## Results for films with (001) faces that contain oxygen: mean nearest-neighbour distance, band gap, ionisation energy and surface energy

Here the calculated mean nearest-neighbour distance, band gap, ionisation energy and surface energy are shown for 11 films with (001) faces that contain oxygen. The values come from PBE calculations carried out in VASP.

| crystal | crystal structure | film | mean nearest-neighbour distance (Å) | band gap (eV) | ionisation energy (eV) | surface energy (J/m²) |
|---|---|---|---|---|---|---|
| SiO2(001) | P4_12_12 | 8.9 Å | 1.596 | 3.590 | 8.10 | 1.9 |
| HfSiO4(001) | I4_1/a | 7.9 Å | 1.741 | 4.572 | 7.43 | 0.9 |
| TiO2(001) | P4_2/mnm | 8.9 Å | 1.808 | 2.464 | 6.39 | 1.0 |
| TeO2(001) | P2_12_12_1 | 8.8 Å | 1.882 | 2.862 | 6.92 | 0.4 |
| BaO2(001) | I4/mmm | 10.4 Å | 1.900 | 2.480 | 4.40 | 0.2 |
| ScAlO3(001) | C2/m | 6.4 Å | 1.934 | 3.874 | 6.25 | 0.9 |
| ScTaO4(001) | P2/c | 7.7 Å | 1.937 | 2.978 | 6.47 | 1.3 |
| HfO2(001) | P2_1/c | 7.9 Å | 1.993 | 4.298 | 7.18 | 1.3 |
| ZrO2(001) | I4_1/amd | 13.5 Å | 2.084 | 3.097 | 5.92 | 1.1 |
| BaAgO2(001) | Cmcm | 8.7 Å | 2.204 | 0.903 | 4.22 | 0.4 |
| Ba2SnO4(001) | I4/mmm | 20.2 Å | 2.278 | 2.277 | 3.67 | 0.5 |

In this table, a larger band gap mostly goes along with a higher ionisation energy. TeO2(001) and ScAlO3(001) are one counterexample. The band gap of ScAlO3(001) (3.874 eV) is larger than that of TeO2(001) (2.862 eV), but the ionisation energy of ScAlO3(001) (6.25 eV) is lower than that of TeO2(001) (6.92 eV).